This table holds calculated mean nearest-neighbour distance, maximum zone-centre phonon frequency without LO shift and minimum optical phonon frequency for 7 crystals of three elements. The calculations used PET-OMAD-S and were run in UPET 0.3.1. I did not calculate the mean atomic mass. It comes directly from the chemical formula.

| crystal | structure | mean atomic mass (u) | mean nearest-neighbour distance (Å) | max. phonon at Γ, no LO shift (cm⁻¹) | min. optical phonon at Γ (cm⁻¹) |
|---|---|---|---|---|---|
| CuAgO | Cmme | 62 | 1.90 | 678.59 | 21 |
| TiWO4 | Pmmm | 49 | 1.96 | 741.37 | -77 |
| Ga2BP3 | Cc | 41 | 2.10 | 669.90 | 94 |
| Y2Sc3N5 | C2/m | 38 | 2.24 | 609.85 | 156 |
| Al4CuIr | I422 | 61 | 2.55 | 337.47 | 115 |
| Hg2AsI | R3m | 151 | 2.67 | 197.81 | 21 |
| ZrInCu2 | Heusler | 83 | 2.75 | 190.74 | 131 |

The largest mean nearest-neighbour distance in the table belongs to ZrInCu2 (2.75 Å), the smallest to CuAgO (1.90 Å). Crystals with a larger mean nearest-neighbour distance mostly have a lower maximum zone-centre phonon frequency without LO shift. Against this trend, TiWO4 has a maximum zone-centre phonon frequency without LO shift of 741.37 cm⁻¹, which is higher than the 678.59 cm⁻¹ of CuAgO, although its mean nearest-neighbour distance of 1.96 Å is larger than the 1.90 Å of CuAgO. The phonon frequencies follow the usual convention: an imaginary frequency is written as a negative value, and any such value shows that this form of the structure is not stable.